### Crystals of space group Cmme compared by Fermi velocity and lattice parameter b

This memo covers 6 crystals of space group Cmme. Their Fermi velocity and lattice parameter b come from PBEsol calculations run in CP2K 2026.2 and are given in the table that follows.

| crystal | mean Fermi velocity (×10⁵ m/s) | b (Å) |
|---|---|---|
| AlW | 5.04 | 4.42 |
| CuW | 5.72 | 4.20 |
| AgW | 5.86 | 4.45 |
| TaW | 5.97 | 4.59 |
| NbW | 6.39 | 4.53 |
| WMo | 7.16 | 4.46 |

Of the crystals listed, TaW has the largest lattice parameter b (4.59 Å) and CuW has the smallest lattice parameter b (4.20 Å). The table shows a positive tendency between lattice parameter b and Fermi velocity. A larger lattice parameter b mostly comes with a higher Fermi velocity. A counterexample: TaW (lattice parameter b 4.59 Å, Fermi velocity 5.97 ×10⁵ m/s) and WMo (lattice parameter b 4.46 Å, Fermi velocity 7.16 ×10⁵ m/s). The lattice parameter b of TaW is larger, yet its Fermi velocity is lower. AgW and WMo have nearly the same lattice parameter b (4.45 Å and 4.46 Å), but clearly different Fermi velocity: 5.86 ×10⁵ m/s against 7.16 ×10⁵ m/s.